Below are maximum zone-centre phonon frequency without LO shift, mean nearest-neighbour distance, minimum optical phonon frequency and formation energy of 19 crystals of space group Fmm2, calculated with PBEsol using the unnamed code.

| crystal | max. phonon at Γ, no LO shift (cm⁻¹) | mean nearest-neighbour distance (Å) | min. optical phonon at Γ (cm⁻¹) | formation energy (eV/atom) |
|---|---|---|---|---|
| Si2Se3S | 270 | 2.4314 | −177.2 | 0.127 |
| Sn2Se3S | 338 | 2.5594 | −69.7 | −0.240 |
| Pb2Se3S | 355 | 2.5773 | −51.1 | −0.319 |
| Ag2HgGeSe2S2 | 337 | 2.3885 | 16.6 | −0.202 |
| Ga2Ag2TeSe3 | 250 | 2.5049 | 32.8 | −0.327 |
| MgAg2GeSe2S2 | 341 | 2.3702 | 37.3 | −0.467 |
| CdCu2SiSe2S2 | 457 | 2.2714 | 48.4 | −0.453 |
| TiZnCu2Se2S2 | 401 | 2.3003 | 56.4 | −0.661 |
| ZnCu2PbSe2S2 | 295 | 2.3508 | 58.0 | −0.336 |
| TaW3Mo | 237 | 2.7210 | 75.3 | −0.054 |
| Ta3NbSi2 | 435 | 2.5896 | 110.9 | −0.611 |
| Zr3WSi2 | 393 | 2.6673 | 113.7 | −0.663 |
| ZrHfTa2Si2 | 401 | 2.6505 | 115.8 | −0.714 |
| Ta3MoSi2 | 444 | 2.5695 | 116.0 | −0.534 |
| W2MoSi4Ge2 | 417 | 2.5984 | 120.6 | −0.346 |
| V3WSi2 | 522 | 2.4543 | 125.1 | −0.421 |
| Zr3MoSi2 | 386 | 2.6722 | 130.6 | −0.703 |
| V3MoSi2 | 515 | 2.4576 | 139.6 | −0.453 |
| Ti3MoSi2 | 465 | 2.5404 | 163.7 | −0.693 |

The highest formation energy belongs to Si2Se3S (0.127 eV/atom) and the lowest to ZrHfTa2Si2 (−0.714 eV/atom). The formation energy and the minimum optical phonon frequency tend to move in opposite directions: higher formation energy, lower minimum optical phonon frequency. Compare W2MoSi4Ge2 and TiZnCu2Se2S2: the formation energy of W2MoSi4Ge2 is higher (−0.346 eV/atom against −0.661 eV/atom), while its minimum optical phonon frequency is higher (120.6 cm⁻¹ against 56.4 cm⁻¹). The formation energy averages −0.693 eV/atom over the 3 crystals that contain zirconium and −0.374 eV/atom over the rest. Where the table lists a negative frequency, read it as imaginary. The structure is then not stable in this form.